Calculated degree of spin polarisation near the Fermi level, maximum atomic spin moment and Fermi velocity of crystals of four elements

We have now completed PW91 calculations in SIESTA for 11 crystals of four elements, and the table below gives the resulting degree of spin polarisation near the Fermi level, maximum atomic spin moment and Fermi velocity for each of them. We took the crystal structures as relaxed earlier with PBE.

```
crystal,structure,degree of spin polarisation (%),max. spin moment of an atom (μB),mean Fermi velocity (×10⁵ m/s)
ZnFeNiAu,Pmm2,63,2.9,2.765
ZnFeNiAg,Pmm2,57,2.8,3.084
MnAlNiSn,F-43m,47,3.6,3.267
FeNiPdPt,Pmmm,56,3.2,3.364
FeCoNiPd,Pmmm,62,2.9,3.461
ZrMnInAu,P4mm,47,3.2,3.510
ZnCdFeNi,Pmm2,49,2.7,3.516
MnNiGeSn,F-43m,18,4.0,3.643
MgZnFeNi,Pmm2,40,2.6,3.885
MnGaNiSn,F-43m,16,3.8,4.726
MnInNiSn,F-43m,31,3.9,5.036
```

The Fermi velocity ranges from 2.765 ×10⁵ m/s for ZnFeNiAu up to 5.036 ×10⁵ m/s for MnInNiSn. The table suggests that a higher Fermi velocity goes, more often than not, with a lower degree of spin polarisation near the Fermi level. Against this trend, FeCoNiPd combines a higher Fermi velocity than MnAlNiSn (3.461 ×10⁵ m/s versus 3.267 ×10⁵ m/s) with a degree of spin polarisation near the Fermi level that is higher (62 % versus 47 %).